Calculated values: Young's modulus and minimum optical phonon frequency of crystals that contain gallium

Below are 7 crystals that contain gallium with their Young's modulus and minimum optical phonon frequency. The values come from calculations with PET-OMat-S, run in UPET.

```
crystal,Young's modulus (GPa),min. optical phonon at Γ (cm⁻¹)
GaIn3Sb3As (Pmm2),55.17,35
Al3Ga3Bi2SbAs3 (Cm),72.38,49
CeGa2Co2 (I4/mmm),87.39,73
TiGa5Cu2 (I4/mmm),88.75,78
MgGaInO4 (Imma),159.25,92
Ga2AsN (P-4m2),139.36,106
Sc5GaN6 (P-6m2),183.46,123
```

Most pairs of crystals follow one pattern. The one with the higher minimum optical phonon frequency also has the higher Young's modulus. An exception is Ga2AsN. It has a higher minimum optical phonon frequency than MgGaInO4 (106 cm⁻¹ and 92 cm⁻¹), yet a lower Young's modulus (139.36 GPa and 159.25 GPa). The minimum optical phonon frequency ranges from 35 cm⁻¹ for GaIn3Sb3As to 123 cm⁻¹ for Sc5GaN6.